**How crystals of space group Amm2 compare in densities of states near the Fermi level**

For 10 crystals of space group Amm2, we calculate the densities of states near the Fermi level with LDA, running the calculations in SIESTA, and collect the results in the table below. Before these calculations, r2SCAN relaxes the crystal structures. We take the mean atomic mass straight from each formula rather than from the calculations.

| crystal | mean atomic mass (u) | DOS within 0.2 eV of the Fermi level (states/eV per atom) |
|---|---|---|
| TiNiSi4 | 36.48 | 0.54 |
| ZrNbFe2 | 73.95 | 1.19 |
| TiNbB2 | 40.60 | 0.41 |
| VWSi2Ge2 | 72.70 | 0.35 |
| TaWSi2Ge2 | 94.37 | 0.26 |
| TiTaNbRu3 | 104.16 | 0.79 |
| Sr4Ga2PN | 66.86 | 0.46 |
| ZrV3CN3 | 37.26 | 0.46 |
| Si7C | 26.08 | 0.08 |
| Ta2WN3 | 97.96 | 0.35 |

The density of states near the Fermi level and the mean atomic mass show no clear relation in this table.